## Results for crystals that contain iodine: maximum zone-centre phonon frequency without LO shift, Grüneisen parameter and elastic constant C44

The table below lists the maximum zone-centre phonon frequency without LO shift, Grüneisen parameter and elastic constant C44 of 11 crystals that contain iodine. All values were calculated with PET-OMAD-S in UPET.

```
crystal  structure  max. phonon at Γ, no LO shift (cm⁻¹)  Grüneisen parameter at 300 K  C44 (GPa)
TlI      rock salt                                    52                         1.938        1.8
CsI      CsCl type                                    54                         1.751        7.2
NaI      rock salt                                   113                         1.692        6.3
K2IBr       P4/mmm                                   128                         1.596        3.8
CuI       wurtzite                                   156                         1.260       13.2
Sr2PI         R-3m                                   217                         1.581       17.4
Ca2AsI        R-3m                                   220                         1.604       17.0
Mg2PI         R-3m                                   303                         1.714       15.5
Sr2IN         R-3m                                   317                         1.258       21.5
LiIO3         P6_3                                   731                         1.077       33.4
BaHI        P4/nmm                                   785                         1.651       18.9
```

At the upper end of the maximum zone-centre phonon frequency without LO shift values is BaHI, with 785 cm⁻¹. At the lower end is TlI, with 52 cm⁻¹. The elastic constant C44 and the maximum zone-centre phonon frequency without LO shift mostly move in the same direction. A crystal with a higher elastic constant C44 usually also has a higher maximum zone-centre phonon frequency without LO shift. Comparing CsI with K2IBr shows an exception. The elastic constant C44 of CsI is higher (7.2 GPa against 3.8 GPa), while its maximum zone-centre phonon frequency without LO shift is lower (54 cm⁻¹ against 128 cm⁻¹).